**Point defects in crystals that contain barium: defect formation energy, maximum shift of a host atom and outward shift of the neighbours**

Below are 11 point defects in crystals that contain barium with their defect formation energy, maximum shift of a host atom and outward shift of the neighbours. All values are calculated: MACE-MPA-0, run in MACE.

```
crystal,crystal structure,defect,defect formation energy (eV),max. shift of a host atom (Å),mean outward shift of neighbours (Å)
BaZrO3,cubic perovskite,"Ba-on-Zr antisite, cell of 40 atoms",8.7,0.8,0.227
BaTi2PbO6,Imm2,"O vacancy (site 3 of 3), cell of 29 atoms",5.0,0.1,0.101
Ba2ZrHfO6,P4/mmm,"Zr vacancy, cell of 39 atoms",15.5,0.2,0.094
Ba2LaNbO6,C2/m,"La vacancy, cell of 39 atoms",10.6,0.4,0.060
Ba3LiRu2O9,P6_3/mmc,"Ba vacancy (site 2 of 2), cell of 29 atoms",6.9,0.4,0.030
BaNb2PbO6,P4/mmm,"O vacancy (2-fold site), cell of 39 atoms",3.9,0.3,-0.003
BaAl9Fe2,P6/mmm,"Fe vacancy, cell of 23 atoms",1.6,0.1,-0.005
BaCl2,Pnma,"Ba vacancy, cell of 23 atoms",0.4,2.2,-0.023
BaLi2Si,Pmmn,"Ba vacancy, cell of 31 atoms",1.9,0.2,-0.028
BaIr2O6,P-31m,"O vacancy, cell of 26 atoms",2.8,0.3,-0.179
Ba2NbSnO6,P4/mmm,"O vacancy (next to 1 Nb and 1 Sn), cell of 29 atoms",4.6,0.7,-0.345
```

The outward shift of the neighbours is largest for the Ba-on-Zr antisite in BaZrO3, with 0.227 Å, and smallest for the O vacancy in Ba2NbSnO6, with −0.345 Å. Where the outward shift of the neighbours is larger, the defect formation energy is mostly higher as well. The Fe vacancy in BaAl9Fe2 and the O vacancy in Ba2NbSnO6 go against this. The Fe vacancy in BaAl9Fe2 has the larger outward shift of the neighbours (−0.005 Å against −0.345 Å), yet its defect formation energy is lower: 1.6 eV against 4.6 eV. I also find the Ba-on-Zr antisite in BaZrO3 and the Zr vacancy in Ba2ZrHfO6 out of line. With 0.227 Å for the Ba-on-Zr antisite in BaZrO3 and 0.094 Å for the Zr vacancy in Ba2ZrHfO6, the Ba-on-Zr antisite in BaZrO3 has the larger outward shift of the neighbours. Its defect formation energy, 8.7 eV, is still lower than that of the Zr vacancy in Ba2ZrHfO6, 15.5 eV.

The defects are neutral, and their energies are for atoms exchanged with the pure elements.